For 15 films that contain zinc I computed surface energy and mean nearest-neighbour distance at the MACE-MPA-0+D3(BJ) level in MACE. The table gives the values.

| crystal | crystal structure | film | surface energy (J/m²) | mean nearest-neighbour distance (Å) |
|---|---|---|---|---|
| MgZnO2(010) | Cm | 5.0 Å | 1.50 | 1.9216 |
| MgZn5O6(10-10) | P31m | 9.7 Å | 1.25 | 1.9484 |
| InGaZnO4(11-20) | R3m | 8.4 Å | 1.31 | 1.9675 |
| ZnAl4As4Se(11-20) | R3m | 6.0 Å | 0.83 | 2.4135 |
| ZnTe(110) | zinc blende | 4.4 Å | 0.37 | 2.5987 |
| ZnHgSeS(11-20) | R3m | 8.1 Å | 0.44 | 2.3941 |
| Mg5ZnO6(10-10) | P31m | 14.9 Å | 1.70 | 1.9523 |
| ZnO(110) | zinc blende | 9.8 Å | 1.26 | 1.9492 |
| ZnHg2SeS2(11-20) | P3m1 | 4.2 Å | 0.29 | 2.4188 |
| ZnGeN2(100) | Pna2_1 | 13.6 Å | 1.90 | 1.8849 |
| MgZnSeS(11-20) | P3m1 | 4.0 Å | 0.49 | 2.3383 |
| ZnCdTe2(010) | Cm | 11.1 Å | 0.36 | 2.6753 |
| Zn3Cd2Se2S3(11-20) | R3m | 6.0 Å | 0.55 | 2.3672 |
| Mg2Zn3O5(100) | C2/m | 6.8 Å | 1.35 | 2.0321 |
| ZnSn2O5(001) | Cmcm | 10.3 Å | 1.68 | 1.9971 |

Of all the crystals, ZnGeN2(100) has the highest surface energy, at 1.90 J/m², and ZnHg2SeS2(11-20) has the lowest, at 0.29 J/m². As a rule, the mean nearest-neighbour distance is smaller where the surface energy is higher, though not in every case.

An exception is ZnSn2O5(001): its surface energy (1.68 J/m²) is higher than that of MgZn5O6(10-10) (1.25 J/m²), yet its mean nearest-neighbour distance (1.9971 Å) is larger than that of MgZn5O6(10-10) (1.9484 Å). I separated the 4 crystals that contain sulfur from the rest. Their mean surface energy is 0.44 J/m², that of the rest 1.23 J/m².